# Computed density of states near the Fermi level and volume per atom for crystals of three elements

Using the unnamed code with PBE, I obtained the density of states near the Fermi level and volume per atom of 17 crystals of three elements, listed in the table below.

```
crystal	DOS within 0.2 eV of the Fermi level (states/eV per atom)	volume per atom (Å³)
SiSn2C5 (R3m)	0.08	12.60
Si2SnC5 (P3m1)	0.12	11.09
VMoN2 (P6_3/mmc)	0.30	9.32
MnAl2B6 (R-3m)	0.34	8.10
GaInS2 (P4/mmm)	0.39	20.89
Ti2SiC (Pmmn)	0.39	13.32
LaInAs (I4_1md)	0.40	28.25
Hf2Nb3N5 (R-3m)	0.41	11.19
SrNb3O6 (R3m)	0.44	12.21
TiPdSi2 (Pmc2_1)	0.44	14.99
TaNb4N5 (I4/mmm)	0.49	10.83
GaPd3Pb2 (R-3m)	0.59	19.48
TaVS5 (I4mm)	0.60	31.88
ZrNbC2 (P-6m2)	0.70	12.55
SrNb3S6 (R3m)	0.75	19.68
VCoSi2 (P4/mmm)	0.88	11.81
Co2Ni3Cu2 (R3m)	1.03	11.17
```

I could not identify a clear trend linking the densities of states near the Fermi level to the volumes per atom in this set. Separating the 4 crystals that contain carbon from the rest gives mean densities of states near the Fermi level of 0.32 states/eV per atom and 0.54 states/eV per atom, respectively.